# A table of volume per atom, shear modulus and bulk modulus for elemental crystals

For 12 elemental crystals, the volume per atom, shear modulus and bulk modulus were calculated with EAM, using LAMMPS 22 Jul 2025. The results are gathered in the table below.

```
crystal  structure  volume per atom (Å³)  shear modulus (GPa)  bulk modulus (GPa)
Mg            C2/m                  22.7                 18.6                  37
Mg        P6_3/mmc                  22.7                 18.6                  37
Zr             fcc                  23.3                 27.7                  91
Zr             hcp                  23.4                 30.8                  97
Au             hcp                  17.0                 28.5                 166
Ta             bcc                  18.0                 68.2                 192
Mo             bcc                  15.6                123.7                 261
Pt            R-3m                  15.1                 32.8                 278
Ru             fcc                  14.3                208.9                 326
Re             fcc                  14.8                161.5                 372
Re             hcp                  14.7                168.9                 382
Ru             hcp                  13.6                192.4                 459
```

If we compare the shear modulus with the bulk modulus, we see a general tendency for a higher shear modulus to come with a higher bulk modulus. Ru (fcc) and Re (hcp) are one example that goes against this tendency. Ru (fcc) has the higher shear modulus (208.9 GPa against 168.9 GPa), but its bulk modulus is lower: 326 GPa against 382 GPa.